Calculations with revPBE+D4, carried out in the unnamed code, provide the density and volume per atom of the 17 crystals of two elements listed in the table below. It should be kept in mind that the mean atomic mass follows from the formula and is therefore not an outcome of the calculations.

\begin{tabular}{lrrrr}
\hline
crystal & structure & density (g/cm³) & mean atomic mass (u) & volume per atom (Å³) \\
\hline
K2S & antifluorite & 1.7 & 36.8 & 35.21 \\
CdSe & zinc blende & 5.6 & 95.7 & 28.49 \\
SnSb & rock salt & 7.1 & 120.2 & 28.11 \\
CdS & wurtzite & 4.8 & 72.2 & 24.99 \\
GeSe & rock salt & 5.9 & 75.8 & 21.46 \\
MoSe2 & P6\_3/mmc & 7.3 & 84.6 & 19.34 \\
BAs & zinc blende & 5.4 & 42.9 & 13.21 \\
ZrC & rock salt & 6.7 & 51.6 & 12.82 \\
HfC & rock salt & 12.8 & 95.3 & 12.38 \\
AlNi & CsCl type & 6.1 & 42.8 & 11.60 \\
GaN & wurtzite & 6.2 & 41.9 & 11.23 \\
HfO2 & Pca2\_1 & 10.4 & 70.2 & 11.22 \\
SnO2 & fluorite & 7.5 & 50.2 & 11.09 \\
WC & rock salt & 15.9 & 97.9 & 10.22 \\
SiC & P6\_3mc & 3.3 & 20.0 & 10.19 \\
TiC & rock salt & 5.0 & 29.9 & 9.90 \\
BN & wurtzite & 3.5 & 12.4 & 5.82 \\
\hline
\end{tabular}

The highest density in the table belongs to WC, at 15.9 g/cm³, while the lowest is that of K2S, at 1.7 g/cm³. A tendency can be observed for the density to be higher in crystals whose mean atomic mass is higher, though not without exceptions.

Compared with SnO2, CdSe has the higher mean atomic mass (95.7 u against 50.2 u) and nevertheless the lower density (5.6 g/cm³ against 7.5 g/cm³), contrary to the tendency. Despite having heavier atoms, CdSe is less dense than SnO2. Density being the ratio of mean atomic mass to volume per atom, the explanation lies in the volumes: each atom of CdSe takes up 28.49 Å³, while each atom of SnO2 takes up 11.09 Å³. As one element is replaced by its heavier group neighbours (TiC 5.0 g/cm³, ZrC 6.7 g/cm³, HfC 12.8 g/cm³), the density grows steadily.